**Table of density of states near the Fermi level and net spin moment per atom for sheets that contain selenium**

Below are 6 sheets that contain selenium with their density of states near the Fermi level and net spin moment per atom. Every value comes from an LDA calculation in GPAW. Before these calculations, all structures were relaxed with a different method, PBE+D3(BJ).

```
crystal                  form  DOS within 0.2 eV of the Fermi level (states/eV per atom)  net moment per atom (μB)
Cr2SeS2    parallel, S over S                                                      0.767                      0.80
MnFeTeSe         single layer                                                      0.766                      0.92
TiVTe2Se2        single layer                                                      0.662                      0.18
ZrVTe2Se2            2 layers                                                      0.608                      0.18
VPtSe3S          single layer                                                      0.559                      0.13
VSnSe4               2 layers                                                      0.487                      0.00
```

The density of states near the Fermi level ranges from 0.487 states/eV per atom for VSnSe4 to 0.767 states/eV per atom for Cr2SeS2. There is a tendency for the net spin moment per atom to be larger in crystals whose density of states near the Fermi level is higher. Compare Cr2SeS2 with MnFeTeSe: a higher density of states near the Fermi level for Cr2SeS2 (0.767 states/eV per atom against 0.766 states/eV per atom) comes with a smaller net spin moment per atom (0.80 μB against 0.92 μB).